Table of maximum atomic spin moment and maximum gap near the Fermi level: point defects in crystals that contain magnesium

For 6 point defects in crystals that contain magnesium, the maximum atomic spin moment and maximum gap near the Fermi level given here were computed at the r2SCAN level using VASP 6.6.1.

| crystal | crystal structure | defect | max. spin moment of an atom (μB) | max. gap near the Fermi level (eV) |
|---|---|---|---|---|
| MgInBr3 | Pnma | 4.17% Te | 0.30 | 1.198 |
| Mg2Hf3O8 | P6_3mc | Mg vacancy (4-fold site), cell of 25 atoms | 0.55 | 3.787 |
| MgZnO2 | Pmmn | 12.5% Na | 0.08 | 2.772 |
| MgSc2GeO6 | P2_1/c | N-doped, cell of 40 atoms | 0.57 | 2.691 |
| Mg2TiGeO6 | R3 | Cu interstitial, cell of 41 atoms | 0.38 | 1.169 |
| MgCN2 | R-3m | In-doped, cell of 64 atoms | 0.36 | 2.518 |

Within this table, knowing the maximum atomic spin moment of a crystal gives little indication of its maximum gap near the Fermi level.